# Results for films that contain silicon: surface energy and mean nearest-neighbour distance

Below are the surface energy and mean nearest-neighbour distance of 15 films that contain silicon. All values come from MACE-MPA-0 calculations run in MACE 0.3.16.

```
crystal          crystal structure    film  surface energy (J/m²)  mean nearest-neighbour distance (Å)
Ba3Al2Si2(100)                Immm   4.3 Å                  0.586                                 2.79
ZrSiO4(001)                 I4_1/a   8.0 Å                  0.824                                 1.75
ThSiO4(110)               I4_1/amd  10.1 Å                  1.111                                 1.77
HfSiTe(100)                 P4/nmm   5.5 Å                  1.345                                 2.67
CoNi2Si6(100)                 Immm   5.7 Å                  1.357                                 2.31
MnAlCoSi(110)                F-43m   4.0 Å                  1.444                                 2.41
TiNiSi2(100)                Pmn2_1   5.7 Å                  1.552                                 2.41
CoRuSi4(110)                  C2/m   3.6 Å                  1.673                                 2.31
Co2SiGe(100)                  C2/m  17.3 Å                  1.675                                 2.34
VCoNiSi3(11-20)                R3m   5.7 Å                  1.689                                 2.29
LiSi2N3(110)                Cmc2_1  13.8 Å                  1.777                                 1.77
ZrTiSi2(010)                P2_1/m   7.4 Å                  1.878                                 2.50
BeOs2Si(110)               Heusler   4.1 Å                  2.348                                 2.41
VCo2NiSi2(010)              P2_1/m   7.1 Å                  2.480                                 2.30
NbReSi(10-10)                P-62m  17.8 Å                  2.603                                 2.53
```

The data give no clear connection between surface energy and mean nearest-neighbour distance.